The table covers 12 crystals that contain gold. Its columns give the volume per atom and formation energy. Every value comes from a calculation with SevenNet-0 in SevenNet 0.13.0.

| crystal | structure | volume per atom (Å³) | formation energy (eV/atom) |
|---|---|---|---|
| K2GaAuCl6 | Fm-3m | 26.7 | -1.2574 |
| AuPdSn8 | C222 | 25.6 | -0.1819 |
| ErAuSn | half-Heusler | 25.2 | -0.8600 |
| CoAuSb4 | P2/m | 23.8 | -0.1699 |
| NiAu2Sn3 | R-3c | 21.7 | -0.1735 |
| ScAuGe | P6_3mc | 19.1 | -0.7509 |
| AgAu | WC type | 18.1 | -0.0399 |
| Au3Pt | Cu3Au type | 17.4 | 0.0191 |
| TiAu2 | I4/mmm | 17.3 | -0.4572 |
| In2Ni3Au | I4mm | 16.3 | -0.0587 |
| CoAuSi2 | Pmc2_1 | 14.3 | -0.3057 |
| AlAuO3 | C2/c | 11.6 | -1.3530 |

Here the volume per atom does not follow the formation energy in any clear pattern. Split the table in two. The 3 crystals that contain tin average 24.2 Å³ in volume per atom. The others average 18.3 Å³. K2GaAuCl6 has the largest volume per atom in the table, at 26.7 Å³. AlAuO3 has the smallest, at 11.6 Å³.